Calculated formation energy, elastic constant C44 and elastic constant C13 of crystals that contain phosphorus

The following table gathers calculated formation energy, elastic constant C44 and elastic constant C13 for 16 crystals that contain phosphorus. The calculations were performed in VASP at the PBEsol level.

| crystal | structure | formation energy (eV/atom) | C44 (GPa) | C13 (GPa) |
|---|---|---|---|---|
| Al2SbP | P4/mmm | -0.0087 | 11 | 41.71 |
| MgHg2AsP | P3m1 | -0.0167 | 18 | 42.35 |
| CsZn4AsP2 | P4/mmm | -0.2868 | 22 | 21.34 |
| MgCd2AsP | P3m1 | -0.2188 | 23 | 36.33 |
| ZnAgPS4 | I-4 | -0.3868 | 24 | 37.22 |
| Al3Sb2P | P3m1 | -0.1922 | 28 | 33.65 |
| Ga2SbP | P3m1 | -0.1698 | 30 | 28.16 |
| MgPbP2 | I-42d | -0.0748 | 31 | 44.37 |
| AlIn2SbP2 | I-4m2 | -0.2013 | 34 | 48.95 |
| Al2Ga2InP5 | R3m | -0.4100 | 39 | 42.73 |
| CdSnP2 | P-4m2 | -0.0635 | 39 | 52.26 |
| GaBSbP | P3m1 | -0.0155 | 47 | 26.49 |
| Al4SbAs2P | I-42m | -0.3687 | 49 | 53.35 |
| Lu2AsPO8 | I-4m2 | -2.8413 | 75 | 103.81 |
| AlB2SbP2 | I-4m2 | -0.0093 | 91 | 69.90 |
| AlGa2PN2 | I-4m2 | -0.6355 | 97 | 112.30 |

The elastic constant C13 and the elastic constant C44 broadly rise together: where the one is higher, the other is usually higher as well. Compare MgHg2AsP with GaBSbP: the elastic constant C13 is higher for MgHg2AsP (42.35 GPa, against 26.49 GPa), whereas the elastic constant C44 is lower (18 GPa, against 47 GPa).

The tendency is also broken by Al2SbP and Ga2SbP. Of the two, Al2SbP has the higher elastic constant C13, 41.71 GPa as against 28.16 GPa, while its elastic constant C44 (11 GPa) is nonetheless lower than that of Ga2SbP (30 GPa). The extremes of elastic constant C44 are found in AlGa2PN2 (97 GPa) and Al2SbP (11 GPa).